## Band gap and volume per atom of crystals that contain fluorine

Below are band gap and volume per atom of 8 crystals that contain fluorine. None of the values is measured. They were computed in VASP 6.6.1 with PBE+D3(BJ). The formula determines the mean atomic mass. No calculation was involved.

```
crystal,structure,band gap (eV),volume per atom (Å³),mean atomic mass (u)
AsIF4,P4/nmm,0.000,21.15,46.3
Na5PF2,P4/mmm,0.000,20.00,23.0
Ag5I2F3,Immm,0.000,19.19,85.0
Zn2PF,P-6m2,0.000,16.73,45.2
AgF2,rutile,0.000,14.93,48.6
TaBiF8,Cmmm,3.057,13.94,54.2
BiF3,Pnma,5.022,13.52,66.5
ZnF2,rutile,3.441,12.00,34.5
```

The trend is negative. A larger volume per atom usually comes with a smaller band gap. BiF3 and ZnF2 form an exception. BiF3 has a larger volume per atom (13.52 Å³ against 12.00 Å³). Its band gap is larger all the same (5.022 eV against 3.441 eV). For volume per atom, AsIF4 leads with 21.15 Å³. ZnF2 comes last with 12.00 Å³.